## Calculated band gap, effective hole mass and formation energy for crystals that contain oxygen

We run PBEsol calculations in SIESTA on 11 crystals that contain oxygen and collect their band gap, effective hole mass and formation energy in the table below. Unlike the other columns, the mean atomic mass follows from the formula rather than from the calculations.

| crystal | structure | mean atomic mass (u) | band gap (eV) | hole mass (mₑ) | formation energy (eV/atom) |
|---|---|---|---|---|---|
| Mg4Ta2O9 | P3c1 | 40.2 | 4.2 | 1.594 | −3.0326 |
| ScGa3O6 | R3 | 35.0 | 3.1 | 1.880 | −2.4525 |
| SrAgPO4 | Cmcm | 41.5 | 2.0 | 1.469 | −2.2035 |
| Nb2MoO8 | Cmm2 | 37.3 | 1.2 | 2.272 | −2.4573 |
| BaNbSbO6 | P312 | 49.8 | 2.2 | 1.897 | −2.4872 |
| CdAgPO4 | Cmcm | 45.0 | 0.9 | 1.469 | −1.5312 |
| SiSn3O8 | P3m1 | 42.7 | 1.4 | 2.852 | −1.4036 |
| ScAl2SbO6 | R3 | 31.7 | 2.6 | 1.540 | −2.7111 |
| TiSi3O8 | P3m1 | 21.7 | 4.2 | 1.443 | −2.8264 |
| TiGe2SnO8 | Cmm2 | 36.7 | 1.5 | 1.510 | −1.9998 |
| Nb2GeO6 | P-3m1 | 39.4 | 1.4 | 1.505 | −2.2853 |

The table shows a clear tendency. Crystals whose formation energy is higher mostly have a band gap that is smaller. Take SrAgPO4 and Nb2MoO8. The formation energy of SrAgPO4 is higher, −2.2035 eV/atom against −2.4573 eV/atom, but its band gap, 2.0 eV, is larger than that of Nb2MoO8, 1.2 eV. Compare ScGa3O6 and Nb2MoO8. Their formation energy is nearly equal (−2.4525 eV/atom and −2.4573 eV/atom), while their band gap is clearly apart (3.1 eV and 1.2 eV).